**Table of volume per atom, formation energy and elastic constant C44: crystals with the half-Heusler structure**

I ran PET-OMat-S calculations in UPET 0.3.1 for 10 crystals with the half-Heusler structure and collected their volume per atom, formation energy and elastic constant C44 in the table below.

```
crystal	volume per atom (Å³)	formation energy (eV/atom)	C44 (GPa)
TaGaPt	18.56	-0.583	79.18
TaAlPt	18.59	-0.689	76.09
ZrPtGe	19.90	-1.011	69.12
ZrPdGe	19.59	-0.779	63.69
TaInPt	20.49	-0.380	62.32
TaTlPt	21.05	-0.056	60.59
MgZnSn	22.48	-0.080	20.06
InAuSn	25.55	-0.189	14.92
LiCdN	13.06	-0.001	5.68
HfAlPd	19.84	-0.532	5.45
```

The elastic constant C44 ranges from 5.45 GPa for HfAlPd to 79.18 GPa for TaGaPt. As a rule in this table, a higher formation energy goes together with a lower elastic constant C44. An exception is TaTlPt: its formation energy is higher than that of HfAlPd (-0.056 eV/atom against -0.532 eV/atom), yet its elastic constant C44 is higher (60.59 GPa against 5.45 GPa). Mean elastic constant C44: 69.46 GPa for the 5 crystals that contain platinum, 21.96 GPa for the others.